### Results for crystals of space group C2/m: formation energy and transverse speed of sound

This table holds calculated formation energy and transverse speed of sound for 18 crystals of space group C2/m. The calculations used PET-OMat-S and were run in UPET.

| crystal | formation energy (eV/atom) | transverse speed of sound (km/s) |
|---|---|---|
| Ge3Pb | 0.1807 | 1.94 |
| CoCu4 | 0.0958 | 2.56 |
| Au2As3 | -0.0260 | 1.41 |
| NbW6 | -0.0322 | 2.66 |
| FeNi4 | -0.0385 | 3.23 |
| CrNiB8 | -0.0435 | 5.97 |
| YIn5N6 | -0.0935 | 3.36 |
| NiWSi4 | -0.1581 | 2.96 |
| Li6ZnGa2 | -0.1877 | 1.89 |
| Co2NiPtGe8 | -0.1922 | 1.81 |
| Al5Ni2 | -0.3321 | 3.12 |
| Na4NiPdAs4 | -0.3869 | 1.84 |
| YAlIn2N4 | -0.5011 | 3.61 |
| Pb5TeS4 | -0.5058 | 1.83 |
| TiV2Cr2N5 | -0.9431 | 4.30 |
| YScInN3 | -1.1259 | 3.99 |
| ZrHf3N4 | -1.8155 | 3.34 |
| Ba5SeS4 | -2.0766 | 2.32 |

Knowing the transverse speed of sound of a crystal in this set says little about its formation energy.